Runs with PBEsol in the unnamed plane-wave code give the density, formation energy and mean nearest-neighbour distance of 17 crystals that contain ruthenium shown below. Unlike the other values, the mean atomic mass follows directly from the formula. Whether every crystal listed can be made remains open, since calculations of this kind do not show it. Some exist only on paper.

| crystal | structure | density (g/cm³) | formation energy (eV/atom) | mean atomic mass (u) | mean nearest-neighbour distance (Å) |
|---|---|---|---|---|---|
| IrRu | P-3m1 | 17.78 | -0.02 | 146.6 | 2.63 |
| Ta2CoRu | P4/mmm | 14.71 | -0.19 | 130.5 | 2.66 |
| PtRu3 | Pmmm | 15.06 | 0.05 | 124.6 | 2.62 |
| VIrRuGe | P4mm | 12.76 | -0.26 | 104.2 | 2.59 |
| TiTaNbRu3 | Pmm2 | 11.50 | -0.41 | 104.2 | 2.65 |
| PtIr4RuSi6 | I-42m | 11.01 | -0.35 | 102.8 | 2.45 |
| Ru4SiGe | P4/mmm | 9.39 | 0.09 | 84.2 | 2.42 |
| Ti3AlRu8 | R3m | 9.14 | -0.08 | 81.6 | 2.64 |
| RuPbO3 | Imma | 9.80 | -1.01 | 71.3 | 2.09 |
| PdRu5Si5Ge | P4mm | 8.54 | -0.44 | 68.7 | 2.42 |
| TiAl2Ru3 | P-3m1 | 8.30 | -0.72 | 67.5 | 2.58 |
| Al3NiRu2 | Cmmm | 7.43 | -0.71 | 57.0 | 2.52 |
| RuMoN2 | P3m1 | 9.42 | -0.01 | 56.3 | 2.07 |
| Hf2TiRuO8 | C222 | 6.90 | -2.68 | 52.8 | 1.98 |
| RuP3 | P-1 | 5.37 | -0.61 | 48.5 | 2.23 |
| Co2RuSi6 | Immm | 5.40 | -0.49 | 43.0 | 2.32 |
| Mg3RuC4 | Immm | 4.17 | 0.22 | 27.8 | 1.81 |

The mean nearest-neighbour distance ranges from 1.81 Å for Mg3RuC4 to 2.66 Å for Ta2CoRu. As a rule, where the mean nearest-neighbour distance is larger, the mean atomic mass is higher too. Exceptions exist, among them TiAl2Ru3 and Ru4SiGe. The mean nearest-neighbour distance of TiAl2Ru3 is larger (2.58 Å versus 2.42 Å), while its mean atomic mass is lower (67.5 u versus 84.2 u). Compare also Ti3AlRu8 with VIrRuGe: the larger mean nearest-neighbour distance belongs to Ti3AlRu8 at 2.64 Å, against 2.59 Å for VIrRuGe, yet Ti3AlRu8 has the lower mean atomic mass, 81.6 u against 104.2 u.